Table entries give the band gap on the k-point mesh, formation energy and net spin moment per atom for 15 crystals of three elements. These values come from PBE+U calculations carried out in VASP 6.6.1. Zero stands for any gap under 0.1 eV.

| crystal | structure | gap on the k-point mesh (eV) | formation energy (eV/atom) | net moment per atom (μB) |
|---|---|---|---|---|
| Gd2IrGe3 | P6_3/mmc | 0.00 | −0.759 | 0.00 |
| Gd2Fe17B2 | C2/m | 0.00 | −0.053 | 1.05 |
| Eu3ZnCo3 | Cmcm | 0.00 | 0.057 | 2.71 |
| Rb3Mn8O17 | Cm | 0.00 | −1.822 | 0.89 |
| SrCo7O9 | P4/mmm | 0.00 | −1.203 | 0.88 |
| Gd5CdPd2 | I4/mcm | 0.00 | −0.489 | 4.80 |
| Gd4GaNi | F-43m | 0.00 | −0.305 | 4.99 |
| EuGe2P2 | P4_2mc | 0.00 | −0.472 | 1.40 |
| GdCo9As2 | I4_1/amd | 0.00 | −0.150 | 0.19 |
| La2Cr2O7 | Cc | 0.74 | −2.882 | 0.36 |
| K4V2O5 | C2/c | 1.05 | −2.000 | 0.00 |
| MnPtF4 | I4/mcm | 1.43 | −2.021 | 0.00 |
| CrAg2F5 | C2/c | 1.58 | −2.161 | 0.00 |
| V2Zn2O7 | C2/c | 2.56 | −2.169 | 0.00 |
| K3Mn2F7 | I4/mmm | 3.86 | −3.024 | 0.00 |

A mean net spin moment per atom of 2.21 μB is found for the 5 crystals that contain gadolinium. The rest of the table gives a mean of 0.62 μB. The band gap on the k-point mesh and the net spin moment per atom tend to move in opposite directions. The tendency does not hold for La2Cr2O7 and Gd2IrGe3: La2Cr2O7 has the larger band gap on the k-point mesh, 0.74 eV against 0.00 eV, but a larger net spin moment per atom, 0.36 μB against 0.00 μB.